Calculated Young's modulus, volume per atom and Poisson's ratio of crystals that contain yttrium

Below are 9 crystals that contain yttrium. For each one, UPET calculations at the PET-OMat-S level give the Young's modulus, volume per atom and Poisson's ratio shown.

| crystal | structure | Young's modulus (GPa) | volume per atom (Å³) | Poisson's ratio |
|---|---|---|---|---|
| YAl8Ni4 | I4/mmm | 195.94 | 14.413 | 0.223 |
| Y4Sc3AlN8 | P2/m | 273.35 | 12.773 | 0.230 |
| Y2ScInN4 | P2/m | 250.72 | 13.508 | 0.247 |
| Y2Al4GaInN8 | C2/m | 273.51 | 10.763 | 0.257 |
| YHfFe4 | F-43m | 131.22 | 14.844 | 0.258 |
| Y2CN | R-3m | 185.98 | 15.607 | 0.263 |
| YHf3Mn3Ge6 | P6mm | 140.91 | 17.844 | 0.267 |
| PrY | R-3m | 45.81 | 34.112 | 0.275 |
| Y4Ti2MnCuO12 | P-1 | 170.08 | 11.804 | 0.316 |

As the Young's modulus rises, the Poisson's ratio tends to fall. Compare Y2Al4GaInN8 and YAl8Ni4: the Young's modulus is 273.51 GPa for Y2Al4GaInN8 and 195.94 GPa for YAl8Ni4, while the Poisson's ratio is 0.257 and 0.223. So Y2Al4GaInN8 has the higher Young's modulus but a higher Poisson's ratio. If you average the Poisson's ratio over the 3 crystals that contain aluminium, you get 0.237. For the remaining crystals you get 0.271. The Poisson's ratio ranges from 0.223 for YAl8Ni4 up to 0.316 for Y4Ti2MnCuO12.